This table gives Young's modulus, elastic constant C11 and mean nearest-neighbour distance for 9 crystals of the Cu3Au type. Calculations done in CP2K at the PBE level.

<table>
<tr><th>crystal</th><th>Young's modulus (GPa)</th><th>C11 (GPa)</th><th>mean nearest-neighbour distance (Å)</th></tr>
<tr><td>Co3Mo</td><td>365.76</td><td>397.5</td><td>2.539</td></tr>
<tr><td>TiPd3</td><td>229.08</td><td>267.0</td><td>2.780</td></tr>
<tr><td>GaPt3</td><td>225.49</td><td>310.5</td><td>2.788</td></tr>
<tr><td>Ni3Ge</td><td>217.62</td><td>268.5</td><td>2.542</td></tr>
<tr><td>Rh3Ge</td><td>158.56</td><td>243.0</td><td>2.732</td></tr>
<tr><td>LuGa3</td><td>91.97</td><td>114.8</td><td>2.986</td></tr>
<tr><td>LaSn3</td><td>62.77</td><td>74.2</td><td>3.438</td></tr>
<tr><td>Ag3Sn</td><td>54.02</td><td>95.1</td><td>3.036</td></tr>
<tr><td>Zn3Au</td><td>37.76</td><td>119.6</td><td>2.799</td></tr>
</table>

Trend: higher elastic constant C11, smaller mean nearest-neighbour distance. It holds for most rows, not all. Compare GaPt3 and Rh3Ge. GaPt3 has the higher elastic constant C11, 310.5 GPa against 243.0 GPa. But its mean nearest-neighbour distance is larger, 2.788 Å against 2.732 Å. Largest value of mean nearest-neighbour distance is for LaSn3 (3.438 Å). Smallest is for Co3Mo (2.539 Å).